We ran SevenNet-0 calculations in SevenNet for 10 crystals that contain aluminium and report their elastic constant C11, density and bulk modulus in the following table. The column with the mean atomic mass needs no calculation, since the formula fixes it.

| crystal | C11 (GPa) | density (g/cm³) | bulk modulus (GPa) | mean atomic mass (u) |
|---|---|---|---|---|
| Ca2Al3As3 (P4mm) | 64.5 | 3.774 | 51 | 48.2 |
| V4AlSe8 (F-43m) | 85.2 | 5.270 | 54 | 66.3 |
| AlAuS2 (P6_3/mmc) | 86.5 | 5.946 | 60 | 72.0 |
| Al2CdS4 (spinel) | 103.5 | 3.503 | 84 | 42.1 |
| Ba2LiAlO4 (P4/mmm) | 127.4 | 4.969 | 78 | 46.6 |
| MnAlSi (P4/nmm) | 160.4 | 4.382 | 133 | 36.7 |
| Zr4AlGeC2 (P-6m2) | 172.8 | 5.875 | 121 | 61.1 |
| AlIn2N3 (P6_3mc) | 227.2 | 5.825 | 142 | 49.8 |
| ScAl2RuO6 (R3) | 308.5 | 4.957 | 176 | 29.6 |
| ScAl2InO6 (R3) | 340.1 | 4.986 | 171 | 31.0 |

The bulk modulus and the elastic constant C11 broadly follow each other in this table: where one is higher, the other is mostly higher. Against the tendency, the elastic constant C11 of Al2CdS4 is lower than that of Ba2LiAlO4 (103.5 GPa against 127.4 GPa), even though Al2CdS4 has the higher bulk modulus (84 GPa against 78 GPa).

At the top of the range in bulk modulus sits ScAl2RuO6 with 176 GPa, and at the bottom Ca2Al3As3 with 51 GPa. If we take only the 3 crystals that contain oxygen, the mean bulk modulus is 142 GPa, compared with 92 GPa for the remaining ones.

These results say nothing about whether every crystal listed can actually be made. Some of them exist only on paper.